## Calculated substitution energy and distance to the site's neighbours of point defects in crystals that contain zinc

For 21 point defects in crystals that contain zinc, the substitution energy and distance to the site's neighbours were calculated with r2SCAN using the unnamed plane-wave code, and the results are collected in the table below.

```
crystal       crystal structure                                                              defect  substitution energy (eV)  mean distance to neighbours (Å)
ZnAg2GeTe4                  I-4                                          Ga-doped, cell of 32 atoms                      −0.6                             2.63
MgZnSiO4                   Imma                                          In-doped, cell of 56 atoms                       4.5                             2.15
ZnAg2SiO4                    Pc                                          Cd-doped, cell of 32 atoms                       1.0                             2.16
ZnS                         R3m                                           C-doped, cell of 40 atoms                       6.3                             2.06
ZnSnP2                    I-42d                                          Br-doped, cell of 32 atoms                       1.3                             2.78
Zn2CdO3                  Cmc2_1                                          Ga-doped, cell of 24 atoms                      −0.6                             1.88
ZnGeP2                    I-42d                                          Ag-doped, cell of 40 atoms                       1.8                             2.43
ZnGa2O4                  spinel                                          Ge-doped, cell of 28 atoms                       3.1                             2.10
Mg7ZnS8                    Cmmm                                          Ag-doped, cell of 48 atoms                       4.1                             2.64
ZrZn2               cubic Laves                                          Cd-doped, cell of 24 atoms                       0.6                             2.67
Mg2Zn2Hg3Te7                 Cm                                          Ga-doped, cell of 28 atoms                       1.0                             2.75
ZnAlGaO4                   Imma                                          Li-doped, cell of 28 atoms                       1.5                             1.97
MgZn3Cd2O6                   Cm                                          Sn-doped, cell of 36 atoms                       0.2                             2.10
ZnSnAs2                   I-42d                                          Pb-doped, cell of 32 atoms                       0.6                             2.70
Cu2ZnSnS4                 I-42m                                          Pt-doped, cell of 32 atoms                       2.4                             2.35
ZnHgS2                     P3m1                                          Cl-doped, cell of 36 atoms                       0.0                             2.79
Zn3GaInO6                   R3m                                          Cd-doped, cell of 44 atoms                       3.1                             2.26
ZnTe                zinc blende                                          Be-doped, cell of 32 atoms                       0.3                             2.49
MgZn5O6                    P3m1                                          Ga-doped, cell of 36 atoms                       0.1                             1.88
ScZnAlO4                    R3m  Li-doped, −3% biaxial strain in the (0001) plane, cell of 28 atoms                       0.9                             1.95
ZnGeO3                      R3c                                          Cd-doped, cell of 40 atoms                       1.1                             2.11
```

Within this set, knowing the distance to the site's neighbours of a crystal says little about its substitution energy.

Only neutral defects are considered, and atoms added or removed are exchanged with the pure elements.